Computed electron affinity, band gap and ionisation energy across films with (11-20) faces that contain phosphorus

Here are 7 films with (11-20) faces that contain phosphorus with their electron affinity, band gap and ionisation energy, all calculated with PBEsol in VASP.

| crystal | crystal structure | film | electron affinity (eV) | band gap (eV) | ionisation energy (eV) |
|---|---|---|---|---|---|
| AlGaSbP(11-20) | R3m | 6.1 Å | 5.01 | 0.00 | 5.048 |
| In2PN(11-20) | R3m | 7.6 Å | 4.56 | 0.60 | 5.166 |
| AlGaPN(11-20) | R3m | 8.6 Å | 4.44 | 0.26 | 4.693 |
| Al4GaSb3P2(11-20) | R3m | 8.3 Å | 4.28 | 0.74 | 5.022 |
| Ga4InP5(11-20) | R3m | 7.8 Å | 4.17 | 1.17 | 5.335 |
| MgZn2P2(11-20) | – | 8 Å, Zn at the surface | 3.74 | 0.90 | 4.636 |
| Al4PN3(11-20) | P3m1 | 8.2 Å | 3.55 | 0.95 | 4.498 |

Ga4InP5(11-20) has the largest band gap in the table, 1.17 eV, and AlGaSbP(11-20) the smallest, 0.00 eV. The electron affinity and the band gap mostly run against each other. A larger electron affinity usually comes with a smaller band gap.

Compare In2PN(11-20) with AlGaPN(11-20). The electron affinity is 4.56 eV for In2PN(11-20) and 4.44 eV for AlGaPN(11-20). The band gap is 0.60 eV and 0.26 eV. So In2PN(11-20) has the larger electron affinity and yet the larger band gap. The mean band gap is 0.49 eV among the crystals that contain aluminium (there are 4) and 0.89 eV among the others.